# Computed densities of states near the Fermi level of crystals of two elements

For 9 crystals of two elements, the table gives the densities of states near the Fermi level as calculated with PBE+D3(BJ). The calculations were run in GPAW. The structures used here come from an earlier relaxation with PBE, not with the method used for these values. The mean atomic mass column does not come from the calculations but from the chemical formula.

```
crystal    structure  mean atomic mass (u)  DOS within 0.2 eV of the Fermi level (states/eV per atom)
SnSb7            R3m                 121.4                                                      0.331
InAg2           Amm2                 110.2                                                      0.301
InAu2           Amm2                 169.6                                                      0.274
GaBi     zinc blende                 139.4                                                      0.116
InCu2           Amm2                  80.6                                                      0.298
LaC2          I4/mmm                  54.3                                                      0.344
Li3La         P4/mmm                  39.9                                                      1.589
MgCd3     Cu3Au type                  90.4                                                      0.369
Mg2Sb3         P-3m1                  82.8                                                      0.338
```

Of all the crystals here, Li3La has the highest density of states near the Fermi level (1.589 states/eV per atom), while GaBi has the lowest (0.116 states/eV per atom). The density of states near the Fermi level and the mean atomic mass mostly move in opposite directions here: when the density of states near the Fermi level is higher, the mean atomic mass tends to be lower. Compare SnSb7 and InCu2: the density of states near the Fermi level is higher for SnSb7 (0.331 states/eV per atom, against 0.298 states/eV per atom), but the mean atomic mass is higher (121.4 u, against 80.6 u).